## Films with (001) faces: work function and density of states near the Fermi level

The table lists the work function and density of states near the Fermi level of 14 films with (001) faces. All values were calculated with PBEsol in the unnamed code.

```
crystal          crystal structure                     film  work function (eV)  DOS within 0.2 eV of the Fermi level (states/eV per atom)
Y(001)                           –   10 Å, Y at the surface                2.75                                                       2.03
NiPd(001)                     C2/m                    4.3 Å                5.18                                                       1.66
Co3B(001)                     Pnma                   10.9 Å                5.04                                                       1.05
CoCu3(001)                    C2/c                    3.5 Å                4.84                                                       0.92
AlCo(001)                        –  12 Å, Al at the surface                4.45                                                       0.86
CrCoSi2(001)                  P2_1                    4.5 Å                4.14                                                       0.74
Ti2PdSi2Ge(001)                  –   9 Å, Pd at the surface                4.32                                                       0.66
ThSb(001)                rock salt                    9.4 Å                3.33                                                       0.61
TaSiGe(001)                      –   8 Å, Ge at the surface                4.11                                                       0.54
HfTa2Si6(001)                 C222                   13.3 Å                4.25                                                       0.50
CoNiSi4(001)                  C2/m                    6.4 Å                4.99                                                       0.42
WO2(001)                    rutile                    9.3 Å                3.39                                                       0.31
HfN(001)                 rock salt                   13.5 Å                2.33                                                       0.27
AlAu2(001)                  I4/mmm                   13.1 Å                4.92                                                       0.26
```

The data give no sign of a systematic connection between density of states near the Fermi level and work function. Averaged over the 5 crystals that contain cobalt, the work function is 4.69 eV. Averaged over the rest, it is 3.84 eV.